**Change in volume per atom and gap between filled and empty levels of titanium-doped crystals**

Below are 9 titanium-doped crystals. Their change in volume per atom and gap between filled and empty levels come from calculations with r2SCAN in the unnamed code.

```
crystal    crystal structure                                                               defect  change in volume (%)  gap between filled and empty levels (eV)
BiVO4                 I4_1/a                                           Ti-doped, cell of 24 atoms                 −0.62                                       0.0
WO3                   P4/nmm                                           Ti-doped, cell of 32 atoms                  0.06                                       0.0
Ta2O5                   Cmmm  Ti-doped, +0.8% biaxial strain in the (001) plane, cell of 42 atoms                 −0.19                                       0.0
GaAlSb2                  R3m                                           Ti-doped, cell of 28 atoms                  0.76                                       0.0
Zn2AlCuS4              I-42m                                           Ti-doped, cell of 40 atoms                  0.66                                       0.8
Bi2S3O12                C2/c                                           Ti-doped, cell of 34 atoms                 −0.75                                       0.9
Al4Bi2O9                Pbam                                           Ti-doped, cell of 30 atoms                 −1.05                                       1.0
ZrO2                  Pca2_1                                           Ti-doped, cell of 48 atoms                 −0.47                                       3.5
Mg2SiSnO6                 R3                                           Ti-doped, cell of 40 atoms                 −1.20                                       4.0
```

The change in volume per atom is largest for Ti-doped GaAlSb2, at 0.76 %. It is smallest for Ti-doped Mg2SiSnO6, at −1.20 %. In most cases, a larger gap between filled and empty levels goes with a smaller change in volume per atom. There may be exceptions.

Ti-doped Zn2AlCuS4 does not fit the trend when compared with Ti-doped BiVO4. It has the larger gap between filled and empty levels of the two (0.8 eV and 0.0 eV). However, its change in volume per atom is larger (0.66 % and −0.62 %). 3 crystals in the table contain bismuth. Their mean change in volume per atom is −0.81 %. The other crystals have a mean change in volume per atom of −0.06 %.